The table below lists the band gap and lattice parameter a of 15 crystals of space group R3m that contain phosphorus, all calculated with PBE+D4 in CP2K 2026.2. As with any calculation of this kind, it remains open whether all of these crystals can be made, and some of them exist only on paper.

<table>
<tr><th>crystal</th><th>band gap (eV)</th><th>a (Å)</th></tr>
<tr><td>In5As4P</td><td>0.00</td><td>4.305</td></tr>
<tr><td>TlAuP2</td><td>0.00</td><td>4.061</td></tr>
<tr><td>GaIn6As5P2</td><td>0.00</td><td>4.244</td></tr>
<tr><td>In4SbAsP2</td><td>0.00</td><td>4.326</td></tr>
<tr><td>In2AsP</td><td>0.00</td><td>4.255</td></tr>
<tr><td>InTlP2</td><td>0.00</td><td>4.230</td></tr>
<tr><td>GaTlP2</td><td>0.00</td><td>4.056</td></tr>
<tr><td>Al4SbAsP2</td><td>0.32</td><td>4.013</td></tr>
<tr><td>AlGaSbP</td><td>0.33</td><td>4.085</td></tr>
<tr><td>GaBP2</td><td>0.38</td><td>3.506</td></tr>
<tr><td>B4SbAsP2</td><td>0.40</td><td>3.364</td></tr>
<tr><td>AlTlP2</td><td>0.48</td><td>4.054</td></tr>
<tr><td>Al3Ga4As6P</td><td>0.76</td><td>3.993</td></tr>
<tr><td>AlGa4As3P2</td><td>0.82</td><td>3.948</td></tr>
<tr><td>Ga2AsP</td><td>0.90</td><td>3.934</td></tr>
</table>

Al4SbAsP2 and Al3Ga4As6P are close in lattice parameter a (4.013 Å compared with 3.993 Å) while their band gap values, 0.32 eV and 0.76 eV, are well apart. There is a general tendency for the band gap to be smaller where the lattice parameter a is larger, with some exceptions. The trend breaks for Al3Ga4As6P relative to GaBP2, where a larger lattice parameter a (3.993 Å rather than 3.506 Å) comes with a band gap that is larger, namely 0.76 eV rather than 0.38 eV. The same happens with AlGa4As3P2 and B4SbAsP2, where AlGa4As3P2 has a larger lattice parameter a of 3.948 Å against 3.364 Å for B4SbAsP2 and still ends up with a larger band gap, 0.82 eV as opposed to 0.40 eV. Taking only the 5 crystals that contain indium, the average band gap is 0.00 eV, compared with 0.44 eV for those that do not.